Here we collect 8 crystals of space group P3m1 and list their elastic constant C11 and mean nearest-neighbour distance. All values were calculated with r2SCAN, using the unnamed code.

```
crystal  C11 (GPa)  mean nearest-neighbour distance (Å)
Al2BiAs      101.0                                2.544
Ge11Sn       135.1                                2.479
TaWC         539.2                                2.144
LiCuIBr       46.6                                2.531
Hg3TeS2       72.0                                2.603
Al3CuAg      174.5                                2.502
WMoC         523.1                                2.116
Al2RhIr      308.0                                2.489
```

The highest elastic constant C11 in the table belongs to TaWC, at 539.2 GPa, and the lowest to LiCuIBr, at 46.6 GPa. Compare elastic constant C11 and mean nearest-neighbour distance and you find that the higher the elastic constant C11, the smaller the mean nearest-neighbour distance, in most but not all cases. The tendency does not hold everywhere. Take Al2BiAs and LiCuIBr: Al2BiAs has the higher elastic constant C11, 101.0 GPa against 46.6 GPa, but its mean nearest-neighbour distance of 2.544 Å is larger than the 2.531 Å of LiCuIBr.